Density of states near the Fermi level and volume per atom of crystals of space group R3m

Listed below are 12 crystals of space group R3m together with their density of states near the Fermi level and volume per atom, each obtained from a PBE calculation in Quantum ESPRESSO.

```
crystal     DOS within 0.2 eV of the Fermi level (states/eV per atom)  volume per atom (Å³)
LiMnO2                                                           0.67                   9.7
LiMoN2                                                           0.64                   9.7
TiTa3NbC5                                                        0.31                  11.0
Hf2NbMoC4                                                        0.32                  11.6
Ta4B3                                                            0.50                  13.3
CdGeN2                                                           0.13                  14.1
AlCuSeO                                                          0.14                  15.7
Li2Au                                                            0.35                  17.3
V3CrO6                                                           0.45                  18.7
Si4Ge5Sn                                                         0.06                  23.4
InBSb2                                                           0.21                  26.7
Ga3In2Sb4P                                                       0.09                  30.7
```

As a rule, though not without exceptions, the crystals with a larger volume per atom are those with a lower density of states near the Fermi level. One departure from the trend involves V3CrO6 and TiTa3NbC5. The volume per atom is 18.7 Å³ for V3CrO6 and 11.0 Å³ for TiTa3NbC5, whereas the density of states near the Fermi level is 0.45 states/eV per atom and 0.31 states/eV per atom respectively, so the density of states near the Fermi level of V3CrO6 is higher despite its larger volume per atom.

Among the crystals that contain lithium, 3 in all, the mean density of states near the Fermi level comes to 0.55 states/eV per atom, whereas the other entries give a mean of 0.25 states/eV per atom. In terms of density of states near the Fermi level, LiMnO2 (0.67 states/eV per atom) and Si4Ge5Sn (0.06 states/eV per atom) mark the two ends of the range.

Calculations of this sort leave open whether each of these crystals can be made. Some have so far existed only on paper.